# Computed band gap and ionisation energy for a set of films with (001) faces that contain hydrogen

Listed below are 6 films with (001) faces that contain hydrogen with their band gap and ionisation energy, as obtained from r2SCAN calculations in GPAW 26.7.0.

\begin{tabular}{lrrrr}
\hline
crystal & crystal structure & film & band gap (eV) & ionisation energy (eV) \\
\hline
Li4PH(001) & I4\_1/a & 6.0 Å & 1.952 & 3.496 \\
LiH(001) & rock salt & 10.1 Å & 2.884 & 4.318 \\
NaH(001) & rock salt & 21.5 Å & 3.803 & 4.414 \\
SrH2(001) & Pnma & 7.2 Å & 3.604 & 4.701 \\
NaHS(001) & P2\_1/m & 11.6 Å & 3.908 & 5.429 \\
MgH2(001) & rutile & 9.0 Å & 4.086 & 5.742 \\
\hline
\end{tabular}

Of all entries, MgH2(001) has the largest band gap, at 4.086 eV, and Li4PH(001) the smallest, at 1.952 eV. Crystals with a larger band gap tend to have a higher ionisation energy as well. Against this tendency, the ionisation energy of NaH(001) (4.414 eV) is lower than that of SrH2(001) (4.701 eV), even though the band gap of NaH(001) (3.803 eV) is larger than that of SrH2(001) (3.604 eV).